### Table of films that contain silicon with surface energy and mean nearest-neighbour distance

Here are 9 films that contain silicon with their surface energy and mean nearest-neighbour distance. These values come from Tersoff calculations run in LAMMPS 22 Jul 2025.

| crystal | crystal structure | film | surface energy (J/m²) | mean nearest-neighbour distance (Å) |
|---|---|---|---|---|
| SiC2(11-20) | P-3m1 | 4.4 Å | 1.698 | 1.585 |
| Si2C3(001) | C2/m | 4.2 Å | 1.995 | 1.669 |
| Si3C(11-20) | P3m1 | 6.8 Å | 0.911 | 1.981 |
| Si7C(11-20) | P3m1 | 9.1 Å | 0.766 | 2.157 |
| SiC(11-20) | R-3m | 9.3 Å | 2.301 | 1.674 |
| Si9C(100) | Imm2 | 7.3 Å | 1.250 | 2.124 |
| Si5C3(11-20) | P3m1 | 7.9 Å | 1.480 | 1.865 |
| SiO2(010) | Cc | 13.2 Å | 1.643 | 1.630 |
| Si2C(10-10) | P-3m1 | 11.1 Å | 1.529 | 1.895 |

The highest surface energy in the table belongs to SiC(11-20) (2.301 J/m²). The lowest belongs to Si7C(11-20) (0.766 J/m²). Looking down the columns, crystals with a higher surface energy usually show a smaller mean nearest-neighbour distance. For SiC(11-20) and SiC2(11-20), the surface energy is 2.301 J/m² and 1.698 J/m², and the mean nearest-neighbour distance is 1.674 Å and 1.585 Å. Here the crystal with the higher surface energy has the larger mean nearest-neighbour distance, against the tendency.